The table below lists the formation energy and maximum atomic spin moment of 14 crystals that contain potassium, as calculated with PBE+U in VASP 6.6.1.

| crystal | formation energy (eV/atom) | max. spin moment of an atom (μB) |
|---|---|---|
| K2MnCo2O4 (Cc) | −1.53 | 4.5 |
| K2MnO2 (Ibam) | −1.64 | 4.5 |
| KTi3FeO8 (Cm) | −3.01 | 4.3 |
| K2Fe2Sb2O7 (P-3m1) | −1.84 | 4.2 |
| K2VMnF8 (P2/c) | −3.08 | 3.9 |
| K2Co2Bi2O7 (C2/m) | −1.53 | 2.9 |
| KTi2VF10 (Fdd2) | −3.53 | 2.7 |
| K3NiF6 (P-1) | −2.66 | 2.3 |
| K2NiP2O7 (P2_12_12) | −2.49 | 1.8 |
| KNiMo2O8 (P-3m1) | −1.85 | 1.7 |
| RbKVO3 (Cmcm) | −2.23 | 1.1 |
| RbK2Ni2O4 (Cmcm) | −1.29 | 1.0 |
| RbKNiF5 (Cmcm) | −2.52 | 1.0 |
| KBa2V3O10 (P4/mmm) | −2.63 | 0.0 |

The formation energy is highest for RbK2Ni2O4, at −1.29 eV/atom, and lowest for KTi2VF10, at −3.53 eV/atom. The table offers no clear connection between the formation energy of a crystal and its maximum atomic spin moment.

The 10 crystals that contain oxygen have a mean formation energy of −2.00 eV/atom, compared with −2.95 eV/atom for the remainder. For K2Fe2Sb2O7 and KNiMo2O8 the formation energy is practically the same (−1.84 eV/atom and −1.85 eV/atom), whereas the maximum atomic spin moment is not (4.2 μB and 1.7 μB).